The table below lists the distance to the site's neighbours and change in volume per atom of 12 point defects in crystals that contain molybdenum. All values were calculated with PET-OMat-S+D3(BJ) in UPET.

```
crystal    crystal structure                                                                defect  mean distance to neighbours (Å)  change in volume (%)
MoTeS                 P6_3mc                                                                 25% N                             2.04                 -3.88
MoTeSe                 P-6m2                                             P-doped, cell of 24 atoms                             2.46                 -1.23
Mo4SeS7                 P3m1                                                               3.57% N                             2.02                 -0.60
W2Mo2Se7S                 Cm                                                               12.5% V                             2.47                 -0.31
Mo2TeSe2S               P3m1  Br-doped, +1.5% biaxial strain in the (0001) plane, cell of 24 atoms                             2.60                 -0.10
W2Mo2SeS7                 Cm                                            Cl-doped, cell of 24 atoms                             2.47                  0.12
W2Mo2TeS7               P3m1                                            Cl-doped, cell of 36 atoms                             2.51                  0.20
WMoSe4                 P-6m2                     25% Cl, +0.75% biaxial strain in the (0001) plane                             2.59                  0.36
WMoTeS3                 P3m1                                            Cl-doped, cell of 24 atoms                             2.51                  0.94
WMo3Se3S5                 Pm                                            Bi-doped, cell of 24 atoms                             2.85                  1.68
WMoSeS3                 P3m1                                            Bi-doped, cell of 24 atoms                             2.87                  1.94
WMoSe3S                 P3m1                                            In-doped, cell of 24 atoms                             2.62                  3.19
```

The change in volume per atom ranges from -3.88 % for MoTeS with 25% N to 3.19 % for In-doped WMoSe3S. Where the distance to the site's neighbours is larger, the change in volume per atom is mostly larger too. The tendency does not hold for Br-doped Mo2TeSe2S and Cl-doped WMoTeS3. Of the two, Br-doped Mo2TeSe2S has the larger distance to the site's neighbours, at 2.60 Å compared with 2.51 Å. Its change in volume per atom, however, is smaller: -0.10 % compared with 0.94 %. MoTeS with 25% N and Mo4SeS7 with 3.57% N have nearly the same distance to the site's neighbours, at 2.04 Å and 2.02 Å. Their changes in volume per atom, however, differ clearly: -3.88 % and -0.60 %. Averaged over the 8 crystals that contain tungsten, the change in volume per atom is 1.01 %. The remaining crystals average -1.45 %.